We calculated the effective hole mass and band gap of 6 crystals of space group I-4 using LDA as implemented in Quantum ESPRESSO. The table below collects the values.

```
crystal,hole mass (mₑ),band gap (eV)
Ga4Sb2AsP,0.1,0.501
AlInAg2Te4,0.2,0.540
GaCu2BSe4,0.3,0.967
Ga2CdTe4,0.2,0.970
LiGa2AgTe4,0.3,1.086
Ga2CdS4,0.4,2.136
```

At one end of the range was Ga2CdS4, with a band gap of 2.136 eV. At the other was Ga4Sb2AsP, with 0.501 eV. Where the effective hole mass was larger, the band gap was usually larger too. The tendency did not hold for GaCu2BSe4 and Ga2CdTe4. Although GaCu2BSe4 had the larger effective hole mass, 0.3 mₑ against 0.2 mₑ, its band gap was smaller (0.967 eV against 0.970 eV).